Comparing band gaps across crystals of space group Fm-3m

The band gaps shown below were not measured but calculated, with HSE06@PBE in GPAW 26.7.0, for 10 crystals of space group Fm-3m. It is important to know that the atomic positions and cell shapes came from an earlier relaxation with r2SCAN. We should keep in mind that the mean atomic mass is fixed by the formula and is therefore not a calculated result.

| crystal | mean atomic mass (u) | band gap (eV) |
|---|---|---|
| CaPbF6 | 45.16 | 6.002 |
| Sr2ZrHfO6 | 54.09 | 5.370 |
| NaBiF6 | 43.24 | 5.235 |
| BaSrZr2O6 | 50.34 | 5.113 |
| K3InCl6 | 44.48 | 5.106 |
| Rb2SnCl6 | 55.82 | 3.872 |
| K3SbBr6 | 71.85 | 3.617 |
| CsTlF3 | 78.86 | 3.259 |
| CsTlBr3 | 115.40 | 0.857 |
| Li3Bi | 57.45 | 0.821 |

Reading down the column, we find that the band gap is largest for CaPbF6, at 6.002 eV, and smallest for Li3Bi, at 0.821 eV. The mean atomic mass and the band gap generally move in opposite directions here: where the mean atomic mass is higher, the band gap is usually smaller. The comparison of Sr2ZrHfO6 with K3InCl6 goes against the trend. Although Sr2ZrHfO6 has the higher mean atomic mass of the two, 54.09 u rather than 44.48 u, its band gap is larger: 5.370 eV against 5.106 eV. A second exception comes from CaPbF6 and NaBiF6. Of the two, CaPbF6 has the higher mean atomic mass, 45.16 u against 43.24 u, yet its band gap of 6.002 eV is larger than the 5.235 eV of NaBiF6.